**Point defects in crystals that contain gallium: gap between filled and empty levels and maximum atomic spin moment**

What follows are calculated gap between filled and empty levels and maximum atomic spin moment for 6 point defects in crystals that contain gallium. I did the calculations in VASP at the r2SCAN level.

| crystal | crystal structure | defect | gap between filled and empty levels (eV) | max. spin moment of an atom (μB) |
|---|---|---|---|---|
| Sc2AlGaO6 | Cm | 25% Mg | 0.5 | 0.59 |
| CaGa2O4 | spinel | Ga vacancy, cell of 27 atoms | 0.2 | 0.43 |
| Ga2TeS2 | I4_1md | 12.5% As | 1.0 | 0.39 |
| GaN | wurtzite | Ca-doped, cell of 36 atoms | 0.0 | 0.15 |
| AlGa5Sb6 | P3m1 | Ga vacancy (site 1 of 5), cell of 35 atoms | 0.0 | 0.12 |
| AlGa3O6 | R3 | Zn-doped, cell of 40 atoms | 0.0 | 0.11 |

I see a general trend: a larger maximum atomic spin moment usually comes with a larger gap between filled and empty levels. An exception I noticed is Sc2AlGaO6 with 25% Mg: its maximum atomic spin moment of 0.59 μB is above the 0.39 μB of Ga2TeS2 with 12.5% As, but its gap between filled and empty levels, 0.5 eV, is smaller than the 1.0 eV I get for Ga2TeS2 with 12.5% As.